Using LAMMPS at the EAM level, we computed the surface energy and mean nearest-neighbour distance of 14 films that contain copper. The table collects these results.

| crystal | crystal structure | film | surface energy (J/m²) | mean nearest-neighbour distance (Å) |
|---|---|---|---|---|
| Al2Cu(100) | C2/m | 8.0 Å | 1.38 | 2.616 |
| Cu3Pd2(10-11) | R-3m | 9.3 Å | 1.69 | 2.548 |
| TiCu(101) | P4/nmm | 11.1 Å | 1.65 | 2.596 |
| CoCu3(110) | Fm-3m | 4.1 Å | 1.58 | 2.451 |
| Al2CuAg2(001) | C2/m | 4.6 Å | 1.24 | 2.716 |
| CoNiCu2(100) | I-4m2 | 5.3 Å | 1.74 | 2.499 |
| AlCu5(100) | C2/m | 12.7 Å | 1.30 | 2.548 |
| CuAu3(311) | Cu3Au type | 4.8 Å | 1.44 | 2.517 |
| Al6Cu(100) | C2/m | 16.8 Å | 0.95 | 2.628 |
| CuPt(10-10) | R-3m | 4.7 Å | 2.59 | 2.511 |
| CoCuPt(11-20) | P3m1 | 5.3 Å | 2.42 | 2.503 |
| CoCu(11-20) | R-3m | 8.6 Å | 1.99 | 2.486 |
| Zr2Cu(110) | C2/m | 12.0 Å | 1.40 | 2.775 |
| CuAu(100) | Pmmn | 5.6 Å | 1.63 | 2.531 |

Compare the surface energy with the mean nearest-neighbour distance: where the first is higher, the second is usually smaller. CuPt(10-10) and CoCu3(110) go against this. The surface energy is higher for CuPt(10-10) (2.59 J/m²) than for CoCu3(110) (1.58 J/m²), whereas the mean nearest-neighbour distance of CuPt(10-10), 2.511 Å, is larger than that of CoCu3(110), 2.451 Å.

TiCu(101) and CuAu3(311) likewise do not follow the pattern, because TiCu(101) combines the higher surface energy (1.65 J/m² versus 1.44 J/m²) with a mean nearest-neighbour distance that is larger (2.596 Å versus 2.517 Å). No crystal in the table exceeds CuPt(10-10) in surface energy (2.59 J/m²), and none falls below Al6Cu(100) (0.95 J/m²). Split the table into the 4 crystals that contain aluminium and the rest. The mean surface energy is 1.22 J/m² in the first group and 1.81 J/m² in the second.